This table gives the minimum direct gaps of 6 crystals of 5 elements. The values are results of calculations with revPBE in SIESTA. The structures used here come from an earlier relaxation with PBE. One column differs in kind. The mean atomic mass follows from the formula and is not a calculated result.

| crystal | structure | minimum direct gap (eV) | mean atomic mass (u) |
|---|---|---|---|
| SrYTaZnO6 | F-43m | 3.07 | 51.9 |
| SrLaTaZnO6 | F-43m | 2.87 | 56.9 |
| SrCaTiSnO6 | I-4 | 2.80 | 39.0 |
| BaCaTiSnO6 | I-4 | 2.65 | 44.0 |
| SrZrTiPbO6 | I-4 | 2.58 | 53.0 |
| CaTiSnPbO6 | I-4 | 2.44 | 51.0 |

The minimum direct gap reaches its maximum for SrYTaZnO6 and its minimum for CaTiSnPbO6. The two values are 3.07 eV and 2.44 eV. No clear connection between the minimum direct gap and the mean atomic mass can be seen here. Consider the 3 crystals that contain calcium. Their mean minimum direct gap is 2.63 eV. The remaining crystals average 2.84 eV. Calculations of this kind do not show whether all of these crystals can be made. Some of them exist only on paper.